The maximum shift of a host atom and outward shift of the neighbours of 10 point defects in crystals that contain silicon were calculated with MACE-MPA-0 in MACE and are listed below.

\begin{tabular}{lrrrr}
\hline
crystal & crystal structure & defect & max. shift of a host atom (Å) & mean outward shift of neighbours (Å) \\
\hline
CoSi & P2\_13 & Co vacancy, cell of 31 atoms & 0.125 & -0.038 \\
SiO2 & P4\_2/mnm & Si vacancy, cell of 23 atoms & 0.148 & 0.114 \\
WSiC2 & P3m1 & C-on-W antisite (site 2 of 2), −0.5\% biaxial strain in the (0001) plane, cell of 32 atoms & 0.756 & -0.450 \\
Li2SiO3 & Cmc2\_1 & Li-on-Si antisite, cell of 36 atoms & 0.861 & 0.002 \\
SiGe2 & C2/m & Ge vacancy (next to 2 Ge and 2 Si), +0.5\% biaxial strain in the (001) plane, cell of 35 atoms & 0.386 & -0.263 \\
ZrTiSi2 & Pmc2\_1 & Ti-on-Zr antisite, cell of 32 atoms & 0.070 & -0.050 \\
Si3Ge5 & R3m & Si vacancy (site 5 of 6), cell of 47 atoms & 1.843 & -0.541 \\
SiC & P6\_3mc & C-on-Si antisite (site 2 of 2), cell of 32 atoms & 0.213 & -0.192 \\
NiSi & P2\_13 & Ni vacancy, cell of 31 atoms & 0.169 & -0.084 \\
Si & C2/m & Si vacancy (site 4 of 4), cell of 47 atoms & 1.909 & -0.541 \\
\hline
\end{tabular}

Crystals with a larger maximum shift of a host atom mostly have a smaller outward shift of the neighbours. This does not hold for the Li-on-Si antisite in Li2SiO3 and the C-on-Si antisite in SiC. The maximum shift of a host atom of the Li-on-Si antisite in Li2SiO3, 0.861 Å, exceeds the 0.213 Å of the C-on-Si antisite in SiC, but the outward shift of the neighbours of the Li-on-Si antisite in Li2SiO3 is larger: 0.002 Å against −0.192 Å.